Calculations with mBJ in VASP gave effective electron mass and effective hole mass for 19 crystals that contain gallium. The results are listed below. These calculations start from structures relaxed with another method, r2SCAN. The column for mean atomic mass is not a result of the calculations. It is taken from the formula.

```
crystal        structure  electron mass (mₑ)  hole mass (mₑ)  mean atomic mass (u)
AlGa2In3Sb6         P31m               0.051           0.110                   103
GaIn5As6            P31m               0.051           0.141                    91
AlGaIn2Sb4         P-4m2               0.055           0.121                   102
Al2GaIn3Sb6         P31m               0.079           0.148                   100
Al3GaIn2SbAs5         Cm               0.114           0.216                    73
Al3Ga3SbAs5           Cm               0.164           0.247                    66
GaIn3Hg2Se8           C2               0.183           0.405                   103
Ga2InN3               R3               0.191           0.536                    49
Ga3InHg2Se8           C2               0.192           0.415                    97
AlGa3PN3              Pm               0.217           0.486                    39
AlGa3In2N6          P31m               0.223           0.594                    46
Mg2GaAgSe4         I-42m               0.237           2.232                    68
AlGa4InN6             P3               0.245           0.594                    42
ScGa3N4               Pm               0.289           0.687                    39
Mg2GaAgS4         Pmn2_1               0.325           2.086                    44
MgZn2GaInO6           Pm               0.383           1.439                    40
GaInSe2             I222               0.460           0.505                    86
ScAl4GaIn2O12         P1               0.462           5.657                    32
Sc4GaIn3N8            Pm               0.469           0.585                    44
```

ScAl4GaIn2O12 has the largest effective hole mass in the table, 5.657 mₑ. The smallest effective hole mass belongs to AlGa2In3Sb6, with 0.110 mₑ. Crystals with a larger effective hole mass mostly have a larger effective electron mass as well. Mg2GaAgSe4 and Sc4GaIn3N8 break the trend. The effective hole mass is larger for Mg2GaAgSe4 (2.232 mₑ) than for Sc4GaIn3N8 (0.585 mₑ). The effective electron mass is smaller for Mg2GaAgSe4 (0.237 mₑ) than for Sc4GaIn3N8 (0.469 mₑ). The mean effective hole mass is 2.310 mₑ for the 3 crystals that contain scandium. It is 0.642 mₑ for the rest. Compare AlGa4InN6 and Sc4GaIn3N8. The effective hole mass is 0.594 mₑ and 0.585 mₑ, nearly equal. The effective electron mass is 0.245 mₑ and 0.469 mₑ, clearly different.